For 12 crystals of space group Cm, the table gives densities of states near the Fermi level. The values come from r2SCAN calculations that I run in VASP 6.6.1. The structures come from an earlier relaxation with rev-vdW-DF2, not with the method used here. The column with the mean atomic mass needs no calculation beyond the formula.

| crystal | mean atomic mass (u) | DOS within 0.2 eV of the Fermi level (states/eV per atom) |
|---|---|---|
| Mg2CdGeSe4 | 68.69 | 0.02 |
| GaSbTeSe2 | 95.41 | 0.12 |
| GaInTeSe2 | 94.02 | 0.16 |
| CuGeSn2O4 | 54.70 | 0.26 |
| GeTe3S | 97.50 | 0.27 |
| Cd2Si2Sb3I3 | 102.70 | 0.29 |
| SiTe3S | 88.59 | 0.30 |
| Mg2CuGeO4 | 31.10 | 0.31 |
| MoSnSe2S2 | 72.79 | 0.33 |
| ReWTe4 | 146.74 | 0.33 |
| MoPbSe2S2 | 87.54 | 0.39 |
| TiWTe4 | 123.68 | 0.49 |

The density of states near the Fermi level is highest for TiWTe4, at 0.49 states/eV per atom, and lowest for Mg2CdGeSe4, at 0.02 states/eV per atom. Between the density of states near the Fermi level and the mean atomic mass, this table shows no clear relation. Averaged over the crystals that contain selenium, 5 in all, the density of states near the Fermi level is 0.20 states/eV per atom. For the rest it is 0.32 states/eV per atom.